**Crystals of four elements: mean nearest-neighbour distance and density**

This table gives 9 crystals of four elements with their mean nearest-neighbour distance and density, calculated in UPET 0.3.1 with PET-MAD-S 1.6. Mean atomic mass is not a calculated result. It follows from the formula.

| crystal | mean nearest-neighbour distance (Å) | mean atomic mass (u) | density (g/cm³) |
|---|---|---|---|
| Mg5Zn3Se4S4 (Cm) | 2.44 | 47.61 | 3.415 |
| Al3InAs2P2 (R3m) | 2.42 | 50.94 | 3.681 |
| In3SbAsN (Cm) | 2.39 | 92.52 | 6.099 |
| Y6ScGaN8 (P2/m) | 2.36 | 47.51 | 5.775 |
| TiAlMoC (P-3m1) | 2.27 | 45.70 | 5.587 |
| TiNbCN (I-4m2) | 2.16 | 41.70 | 6.565 |
| BaSrTi2O6 (P4mm) | 2.08 | 41.67 | 5.567 |
| SrAl2SnO6 (I-42m) | 1.98 | 35.63 | 5.739 |
| ZnAg2GeH8 (P3m1) | 1.63 | 30.15 | 3.671 |

Crystals with a higher mean atomic mass mostly have a larger mean nearest-neighbour distance, with some exceptions. In3SbAsN and Mg5Zn3Se4S4 go against this: In3SbAsN has the higher mean atomic mass (92.52 u against 47.61 u) but the smaller mean nearest-neighbour distance (2.39 Å against 2.44 Å). Of all entries, Mg5Zn3Se4S4 has the largest mean nearest-neighbour distance, 2.44 Å, and ZnAg2GeH8 the smallest mean nearest-neighbour distance, 1.63 Å.